The table below lists 9 crystals of space group Cm that contain phosphorus with their lattice parameter c, density and lattice parameter b, all calculated with PW91 in SIESTA.

```
crystal      c (Å)  density (g/cm³)  b (Å)
Al2Ga2AsP3   6.852             3.43   3.96
Al2GaInAsP3  6.996             3.64   4.02
Al4As3P      6.970             3.27   4.03
Al4Ga2As5P   9.633             3.86   4.04
Ga4As3P      6.993             4.76   4.04
Al2In2AsP3   7.107             3.82   4.10
Al4In2As5P   9.848             4.10   4.14
In4As3P      7.524             5.11   4.35
BaMoAsPO8    7.891             4.31   5.47
```

Al4As3P sits at the low end with a density of 3.27 g/cm³, and In4As3P at the high end with 5.11 g/cm³. There is a tendency for the lattice parameter b to be larger where the density is higher. Ga4As3P and Al4In2As5P go against this: the density of Ga4As3P is higher (4.76 g/cm³ against 4.10 g/cm³), yet its lattice parameter b is smaller (4.04 Å against 4.14 Å). Averaged over the 6 entries that contain aluminium, the density is 3.69 g/cm³. The remaining crystals average 4.73 g/cm³.